## Distance to the site's neighbours, density of states near the Fermi level and change in volume per atom for a set of point defects in crystals that contain ruthenium

Using SIESTA 5.4.2 and LDA, we calculated the distance to the site's neighbours, density of states near the Fermi level and change in volume per atom of 6 point defects in crystals that contain ruthenium, and the table that follows lists them for each crystal.

| crystal | crystal structure | defect | mean distance to neighbours (Å) | DOS within 0.4 eV of the Fermi level (states/eV per atom) | change in volume (%) |
|---|---|---|---|---|---|
| Ti4AlRu5 | P4/mmm | 25% Hf | 2.86 | 0.296 | 3.3 |
| Ru3WO8 | R-3 | 12.5% F | 2.08 | 0.549 | 1.8 |
| Ir3RuO8 | Cmmm | 12.5% F | 2.06 | 0.443 | 2.1 |
| Sr2ZrRuO6 | I4/m | 16.7% F | 2.15 | 0.399 | 1.9 |
| Al3NiRu2 | Cmmm | 12.5% Au, +0.75% biaxial strain in the (001) plane | 2.75 | 0.255 | 0.1 |
| RuWO5 | Amm2 | 20% F | 2.08 | 0.317 | 3.0 |

There is a general tendency in the table for the density of states near the Fermi level to decrease as the distance to the site's neighbours increases. Contrary to this tendency, Ti4AlRu5 with 25% Hf has a larger distance to the site's neighbours than Al3NiRu2 with 12.5% Au (2.86 Å against 2.75 Å), while its density of states near the Fermi level is higher (0.296 states/eV per atom against 0.255 states/eV per atom). Although the distance to the site's neighbours of Ir3RuO8 with 12.5% F (2.06 Å) is close to that of RuWO5 with 20% F (2.08 Å), the density of states near the Fermi level is 0.443 states/eV per atom for Ir3RuO8 with 12.5% F and 0.317 states/eV per atom for RuWO5 with 20% F.